## Computed surface energy and mean nearest-neighbour distance across films that contain nitrogen

None of the values below were measured. The surface energy and mean nearest-neighbour distance of these 10 films that contain nitrogen were calculated with SevenNet-l3i5 in SevenNet.

| crystal | crystal structure | film | surface energy (J/m²) | mean nearest-neighbour distance (Å) |
|---|---|---|---|---|
| GdN(001) | rock salt | 10.0 Å | 0.79 | 2.378 |
| ZrN(001) | rock salt | 18.2 Å | 1.22 | 2.254 |
| Zr3HfNbN5(010) | Imm2 | 9.0 Å | 1.18 | 2.182 |
| Hf2TiCN2(010) | Imm2 | 9.0 Å | 1.52 | 2.161 |
| WN(11-20) | WC type | 5.7 Å | 1.62 | 2.091 |
| NbCr2WN2(100) | P4/nmm | 7.5 Å | 2.52 | 1.994 |
| Ti2VCN2(11-20) | P3m1 | 7.4 Å | 2.50 | 1.967 |
| GaN(110) | zinc blende | 7.9 Å | 1.67 | 1.920 |
| Ge3N4(0001) | P6_3/m | 7.8 Å | 1.97 | 1.810 |
| Ge2N2O(010) | Cmc2_1 | 11.7 Å | 1.57 | 1.786 |

By and large, the larger the mean nearest-neighbour distance, the lower the surface energy. Not every pair fits. With a mean nearest-neighbour distance of 1.994 Å, NbCr2WN2(100) is ahead of Ge2N2O(010) at 1.786 Å, but its surface energy of 2.52 J/m² is higher than the 1.57 J/m² of Ge2N2O(010). Looking at surface energy alone, NbCr2WN2(100) leads with 2.52 J/m², and GdN(001) trails with 0.79 J/m².